Poisson's ratio, lattice parameter a and density of crystals of the NiAs type

For 11 crystals of the NiAs type, the Poisson's ratio, lattice parameter a and density were calculated with PBEsol, using GPAW, and the results are collected in the following table.

\begin{tabular}{lrrr}
\hline
crystal & Poisson's ratio & a (Å) & density (g/cm³) \\
\hline
PdTe & 0.41 & 4.15 & 9.27 \\
NiSe & 0.40 & 3.65 & 7.75 \\
HgTe & 0.39 & 4.18 & 9.90 \\
AlAs & 0.32 & 3.74 & 4.68 \\
PbS & 0.30 & 4.06 & 7.66 \\
ScTe & 0.28 & 4.03 & 5.86 \\
ScSe & 0.26 & 3.73 & 5.18 \\
TaN & 0.25 & 2.89 & 15.24 \\
NbN & 0.24 & 2.95 & 8.56 \\
HfSe & 0.23 & 3.42 & 11.42 \\
ScN & 0.23 & 3.12 & 4.26 \\
\hline
\end{tabular}

On the whole, the crystals with the higher Poisson's ratio are also those with the larger lattice parameter a. Compare NiSe with PbS. The Poisson's ratio is higher for NiSe (0.40, against 0.30), while the lattice parameter a of NiSe is smaller (3.65 Å, against 4.06 Å). Of the crystals in the table, 3 contain nitrogen. Their mean Poisson's ratio is 0.24, and that of the others 0.32.